### Summary of calculated density of states near the Fermi level and work function in sheets that contain sulfur

We calculated the density of states near the Fermi level and work function of 7 sheets that contain sulfur with r2SCAN+D3(BJ)-ATM, using the unnamed plane-wave code, and collect the results here.

| crystal | form | DOS within 0.2 eV of the Fermi level (states/eV per atom) | work function (eV) |
|---|---|---|---|
| Nb2PdSe2S4 | single layer | 0.2 | 5.444 |
| TaWS4 | 4 layers | 0.3 | 6.015 |
| TaSnS4 | 2 layers | 0.4 | 5.617 |
| NbSnS4 | 3 layers | 0.4 | 5.806 |
| VWS4 | single layer | 0.4 | 5.980 |
| ReMoS4 | 3 layers | 0.5 | 4.550 |
| TaS2 | 5 layers | 0.7 | 6.087 |

The density of states near the Fermi level spans from 0.2 states/eV per atom for Nb2PdSe2S4 to 0.7 states/eV per atom for TaS2. Knowing the density of states near the Fermi level of a crystal here tells you little about its work function.